Worked example: distance to the site's neighbours and maximum gap near the Fermi level of scandium-doped crystals

All the values in the table below come from calculations, not measurements: r2SCAN+D3(BJ)-ATM in the unnamed code was used to work out the distance to the site's neighbours and maximum gap near the Fermi level of 11 scandium-doped crystals.

```
crystal     crystal structure                      defect  mean distance to neighbours (Å)  max. gap near the Fermi level (eV)
SnSe2               CdI2 type  Sc-doped, cell of 27 atoms                            2.718                                 0.6
ZrHf3Se3S5                 Cm  Sc-doped, cell of 24 atoms                            2.610                                 0.6
MoSe2                P6_3/mmc  Sc-doped, cell of 24 atoms                            2.606                                 0.5
Cu2ZnSnSe4                I-4  Sc-doped, cell of 40 atoms                            2.566                                 0.4
AlAgS2                   P3m1  Sc-doped, cell of 36 atoms                            2.550                                 2.3
WMo3S8                     Cm  Sc-doped, cell of 48 atoms                            2.507                                 0.3
CaAl2O4                P2_1/m  Sc-doped, cell of 28 atoms                            2.377                                 4.7
YTaO4                    P2/c  Sc-doped, cell of 24 atoms                            2.322                                 4.6
ZrO2                   P2_1/c  Sc-doped, cell of 24 atoms                            2.179                                 4.3
CaClF                P6_3/mmc  Sc-doped, cell of 24 atoms                            2.120                                 5.1
LiNbO3                    R3c  Sc-doped, cell of 40 atoms                            2.119                                 3.6
```

Of the crystals in the table, Sc-doped CaClF has the largest maximum gap near the Fermi level, at 5.1 eV, and Sc-doped WMo3S8 has the smallest, at 0.3 eV. In most cases, a crystal whose maximum gap near the Fermi level is larger has a smaller distance to the site's neighbours. Not every pair follows this. The distance to the site's neighbours of Sc-doped SnSe2 (2.718 Å) is larger than that of Sc-doped WMo3S8 (2.507 Å), even though Sc-doped SnSe2 has a larger maximum gap near the Fermi level, 0.6 eV against 0.3 eV. Sc-doped CaAl2O4 and Sc-doped LiNbO3 form another exception: Sc-doped CaAl2O4 has the larger maximum gap near the Fermi level (4.7 eV against 3.6 eV), yet its distance to the site's neighbours of 2.377 Å is larger than that of Sc-doped LiNbO3, which is 2.119 Å. Among the crystals in the table, 4 contain selenium. Their mean maximum gap near the Fermi level is 0.5 eV, whereas the mean for the others is 3.6 eV.